### Table of mean nearest-neighbour distance, density and band gap for crystals that contain indium

For 13 crystals that contain indium, mean nearest-neighbour distance, density and band gap were computed using r2SCAN in VASP 6.6.1, and the results are collected below.

| crystal | structure | mean nearest-neighbour distance (Å) | density (g/cm³) | band gap (eV) |
|---|---|---|---|---|
| InNiAuSn | P3m1 | 2.628 | 10.4 | 0.0 |
| GaIn2N3 | P-3m1 | 2.240 | 8.2 | 0.9 |
| InSn | CsCl type | 3.262 | 7.3 | 0.0 |
| GaIn5N6 | P3m1 | 2.105 | 6.7 | 0.2 |
| YSc2In3N6 | Cm | 2.295 | 6.7 | 1.5 |
| In3Ge2BiTe8 | Pm | 2.876 | 6.6 | 0.0 |
| LiIn3 | Cu3Au type | 3.182 | 6.4 | 0.0 |
| Y6ScInN8 | P2/m | 2.391 | 6.0 | 0.9 |
| ScZrInC | P-6m2 | 2.519 | 5.9 | 0.0 |
| Sc2Al2InN5 | R-3m | 2.164 | 5.2 | 1.8 |
| GaInAsP | Ima2 | 2.451 | 5.0 | 0.7 |
| Al3GaIn2SbAs5 | Cm | 2.501 | 4.7 | 1.0 |
| CaAlIn | Imma | 3.058 | 4.2 | 0.0 |

Within this set, the density cannot be read off from the band gap. The 3 crystals that contain aluminium have a mean density of 4.7 g/cm³. The others average 6.9 g/cm³.